We calculated maximum shift of a host atom and outward shift of the neighbours for 16 point defects in crystals that contain silicon. The runs used LDA in CP2K. Results are in the table.

```
crystal,crystal structure,defect,max. shift of a host atom (Å),mean outward shift of neighbours (Å)
SiGe3,C2/m,"Ge vacancy (site 3 of 6), cell of 31 atoms",2.0,-0.58
Si11Ge3,R3m,"Si vacancy (site 9 of 11), cell of 41 atoms",1.9,-0.56
Si4Ge3Sn,P3m1,"Si vacancy (next to 4 Si), cell of 31 atoms",1.9,-0.55
Si3Sn,P-4m2,"Si vacancy (next to 4 Si), cell of 31 atoms",0.5,-0.40
Si5Sn,Fmm2,"Sn vacancy (site 1 of 2), cell of 35 atoms",0.6,-0.36
Si2GeC,P3m1,"C-on-Si antisite (3-fold site), cell of 36 atoms",0.7,-0.27
Si6Ge5Sn,Cm,"Si vacancy (site 3 of 6), cell of 23 atoms",0.6,-0.26
SiO2,C2,"O vacancy (site 5 of 5), cell of 23 atoms",0.4,-0.16
SiGe2SnO8,P2,"Si-on-Ge antisite (site 1 of 2), cell of 24 atoms",0.1,-0.07
NaAlSi,P4/nmm,"Na vacancy, cell of 23 atoms",0.1,-0.05
CoSi2,fluorite,"Co-on-Si antisite, cell of 24 atoms",0.0,-0.02
CoNiSi4,R-3m,"Ni-on-Co antisite, cell of 24 atoms",0.0,0.03
SiGe5,P3m1,"Ge-on-Si antisite, cell of 24 atoms",0.0,0.03
Mg4SiGe,P4/mmm,"Mg-on-Si antisite, cell of 24 atoms",0.1,0.06
SiC,P6_3mc,"Si vacancy (site 3 of 3), cell of 47 atoms",0.3,0.25
SnGeSiC,P3m1,"Sn vacancy, cell of 35 atoms",0.4,0.34
```

Crystals with a larger outward shift of the neighbours mostly have a smaller maximum shift of a host atom. An exception: the Sn vacancy in SnGeSiC has a larger outward shift of the neighbours than the Co-on-Si antisite in CoSi2 (0.34 Å, −0.02 Å), but a larger maximum shift of a host atom (0.4 Å, 0.0 Å).

Grouped by whether they contain carbon: mean outward shift of the neighbours is 0.11 Å for the 3 that do and −0.22 Å for those that do not. The outward shift of the neighbours ranges from −0.58 Å for the Ge vacancy in SiGe3 to 0.34 Å for the Sn vacancy in SnGeSiC.